**A table of band gap and lattice parameter a for crystals with the half-Heusler structure**

The following table gives 17 crystals with the half-Heusler structure together with their band gap and lattice parameter a, as obtained from rev-vdW-DF2 calculations run in CP2K.

```
crystal  band gap (eV)   a (Å)
RuMoSi           0.000  5.8073
LuPtBi           0.000  6.6670
RuWSi            0.000  5.8136
AlCuAg           0.000  5.9248
PdPtSi           0.000  5.7210
LuPdBi           0.000  6.6498
AlCuRu           0.000  5.6764
NbRuSi           0.000  5.9139
ScAuSn           0.210  6.4980
ScNiSb           0.274  6.1106
ScPtSb           0.617  6.3898
HfPdSi           0.732  6.0524
TiNiSi           0.787  5.5542
ZrPdSi           0.818  6.0974
TiPdSi           0.846  5.8613
TiCoSb           1.076  5.8992
LiZnP            1.303  5.7437
```

- The lattice parameter a is largest for LuPtBi (6.6670 Å) and smallest for TiNiSi (5.5542 Å).
- There is no obvious tendency connecting band gap and lattice parameter a in this table, so one cannot be used to guess the other.
- The 3 crystals that contain scandium have a mean lattice parameter a of 6.3328 Å, while the rest average 5.9559 Å.